Effective electron mass, effective hole mass and band gap of crystals that contain chlorine

For 7 crystals that contain chlorine, the effective electron mass, effective hole mass and band gap given here were computed with LAK, using VASP 6.6.1. All structures were first relaxed with PBEsol, and the properties were then calculated on those geometries. No calculation lies behind the mean atomic mass, which is determined by the composition given in the formula.

| crystal | structure | electron mass (mₑ) | hole mass (mₑ) | band gap (eV) | mean atomic mass (u) |
|---|---|---|---|---|---|
| CrH12IN4Cl2 | C2/m | 1.8 | 3.38 | 3.08 | 16 |
| Cs3Sb2Cl9 | P321 | 0.9 | 0.83 | 2.62 | 69 |
| BaCl2 | P-62m | 0.6 | 1.20 | 5.15 | 69 |
| Li3ICl2 | I4/mmm | 0.5 | 0.66 | 5.53 | 36 |
| CaH12Cl2O6 | P321 | 0.4 | 1.83 | 5.60 | 10 |
| NaInICl | P4/mmm | 0.2 | 0.16 | 1.17 | 75 |
| CsSnBrCl2 | P4/mmm | 0.1 | 0.08 | 0.72 | 80 |

The effective electron mass ranges from 0.1 mₑ for CsSnBrCl2 to 1.8 mₑ for CrH12IN4Cl2. The effective electron mass and the effective hole mass move largely in step, and a larger effective hole mass is found mostly among the crystals whose effective electron mass is larger. Among the crystals that break the pattern are Cs3Sb2Cl9 and CaH12Cl2O6, where a larger effective electron mass for Cs3Sb2Cl9 (0.9 mₑ against 0.4 mₑ) goes with a smaller effective hole mass (0.83 mₑ against 1.83 mₑ).